**Calculated density and band gap of crystals of space group Cm**

For 10 crystals of space group Cm, the density and band gap were calculated with rev-vdW-DF2 in VASP 6.6.1 and are given in the table.

| crystal | density (g/cm³) | band gap (eV) |
|---|---|---|
| Pt2AsPSe6 | 7.10 | 0.000 |
| Tl6SbPO6 | 8.07 | 0.542 |
| Ga3AsSeS2 | 4.35 | 0.210 |
| AsP5 | 3.17 | 0.266 |
| CdSnI3Br | 5.19 | 1.612 |
| BaSn3O4 | 6.26 | 0.818 |
| Ge2Sb4Te5Se3 | 6.14 | 0.327 |
| InBiTe3 | 7.10 | 0.000 |
| AlCo | 6.00 | 0.000 |
| Sb4Te2Se3S | 5.92 | 0.399 |

Of all entries, Tl6SbPO6 has the highest density (8.07 g/cm³) and AsP5 the lowest density (3.17 g/cm³). The table shows no clear relation between the density and the band gap. The 3 crystals that contain arsenic have a mean density of 4.87 g/cm³. The others have a mean density of 6.38 g/cm³.